Fermi velocity, maximum zone-centre phonon frequency without LO shift, density of states near the Fermi level and volume per atom of crystals that contain cobalt

Below are Fermi velocity, maximum zone-centre phonon frequency without LO shift, density of states near the Fermi level and volume per atom for 7 crystals that contain cobalt. The values come from PBE calculations run in VASP 6.6.1.

```
crystal  structure  mean Fermi velocity (×10⁵ m/s)  max. phonon at Γ, no LO shift (cm⁻¹)  DOS within 0.2 eV of the Fermi level (states/eV per atom)  volume per atom (Å³)
CoSi          Pmmn                           2.851                                385.16                                                      0.604                  11.2
CoCu2    CdI2 type                           4.017                                235.75                                                      0.760                  11.6
NbGaCo2     P4/mmm                           3.676                                244.69                                                      0.763                  13.1
CoNiCu        I4mm                           3.082                                260.58                                                      0.930                  11.3
CdFeCo2    Heusler                           2.643                                234.14                                                      0.963                  13.3
CoNi2Cu       P4mm                           2.587                                277.70                                                      1.100                  11.1
CoW2      fluorite                           3.527                                182.58                                                      1.494                  15.9
```

Of all entries, CoSi shows the highest maximum zone-centre phonon frequency without LO shift (385.16 cm⁻¹) and CoW2 the lowest (182.58 cm⁻¹). As a rule, where the volume per atom is larger, the maximum zone-centre phonon frequency without LO shift is lower.

CoSi and CoNi2Cu go against this. CoSi has the larger volume per atom (11.2 Å³ against 11.1 Å³), yet its maximum zone-centre phonon frequency without LO shift is higher: 385.16 cm⁻¹ against 277.70 cm⁻¹. With volume per atom values of 11.2 Å³ and 11.1 Å³, CoSi and CoNi2Cu are almost alike. In maximum zone-centre phonon frequency without LO shift they are not: 385.16 cm⁻¹ against 277.70 cm⁻¹.